I calculated the gap between filled and empty levels and maximum atomic spin moment of 16 point defects in crystals that contain oxygen with r2SCAN+D3(BJ)-ATM, using the unnamed code, and the values are collected below. Before these calculations, the structures were relaxed with r2SCAN.

| crystal | crystal structure | defect | gap between filled and empty levels (eV) | max. spin moment of an atom (μB) |
|---|---|---|---|---|
| Sc2AlGaO6 | R3 | Sn-doped, cell of 40 atoms | 0.596 | 0.156 |
| MgSnO3 | R-3 | 25% Al | 0.000 | 0.172 |
| La2Ti2O7 | Cmc2_1 | Nb-doped, cell of 44 atoms | 0.000 | 0.174 |
| Mg2HfGeO6 | R3 | Bi-doped, cell of 40 atoms | 0.480 | 0.185 |
| Zr2HfTiO8 | P2 | F-doped, cell of 48 atoms | 0.000 | 0.207 |
| Na4SeSO8 | F222 | Cl-doped, cell of 28 atoms | 0.997 | 0.216 |
| Sr2Ti3O8 | C2/m | In-doped, cell of 26 atoms | 0.900 | 0.472 |
| SrBiClO2 | Cmcm | 16.7% Se | 0.454 | 0.519 |
| YScSi2O7 | C2 | Al-doped, cell of 33 atoms | 0.527 | 0.541 |
| Ba2LaNbO6 | C2/m | La vacancy, cell of 39 atoms | 0.000 | 0.597 |
| ZnWO4 | P2/c | 6.25% N | 1.363 | 0.628 |
| Sr2ZrTiO6 | I4/m | Zr vacancy, cell of 39 atoms | 0.000 | 0.632 |
| Mg2Zn3O5 | Imm2 | Cu-doped, cell of 30 atoms | 0.600 | 0.653 |
| Ac2BrClO2 | P4mm | S-doped, cell of 24 atoms | 0.763 | 0.698 |
| Y2Ti2O7 | Fd-3m | Ti vacancy, cell of 43 atoms | 0.000 | 0.861 |
| SrRuP2O8 | C2/m | As-doped, cell of 36 atoms | 0.412 | 1.254 |

The gap between filled and empty levels hardly separates Sn-doped Sc2AlGaO6 (0.596 eV) from Cu-doped Mg2Zn3O5 (0.600 eV), but the maximum atomic spin moment does, at 0.156 μB and 0.653 μB. The gap between filled and empty levels and the maximum atomic spin moment do not appear to be related in any clear way here. The 5 crystals that contain titanium have a mean gap between filled and empty levels of 0.180 eV, the others one of 0.563 eV.